# Computed band gaps for a set of crystals that contain aluminium

The band gaps in this table belong to 9 crystals that contain aluminium and result from calculations with PBE+D3(BJ) in Quantum ESPRESSO. A separate PBE relaxation fixed the crystal structures before this step. You do not need a calculation for the mean atomic mass, since the formula already gives it.

| crystal | structure | mean atomic mass (u) | band gap (eV) |
|---|---|---|---|
| AlGaInSb3 | Pmn2_1 | 96 | 0.000 |
| GaAlSb2 | R3m | 85 | 0.148 |
| AlGaIn2Se6 | Cm | 80 | 0.491 |
| GaAlAs2 | R3m | 62 | 0.666 |
| Al2In | I4/mmm | 56 | 0.000 |
| Al2Ga3As3P2 | R3m | 55 | 0.915 |
| Al5InAs2P4 | Cm | 44 | 1.122 |
| Al2Ga | I4/mmm | 41 | 0.000 |
| Al6As2C3 | R-3m | 32 | 0.000 |

A similar mean atomic mass does not guarantee a similar band gap: Al2In and Al2Ga3As3P2 have 56 u and 55 u, but 0.000 eV and 0.915 eV. This set of crystals shows no clear link between mean atomic mass and band gap. The 4 crystals that contain arsenic have a mean band gap of 0.676 eV. The others average 0.128 eV.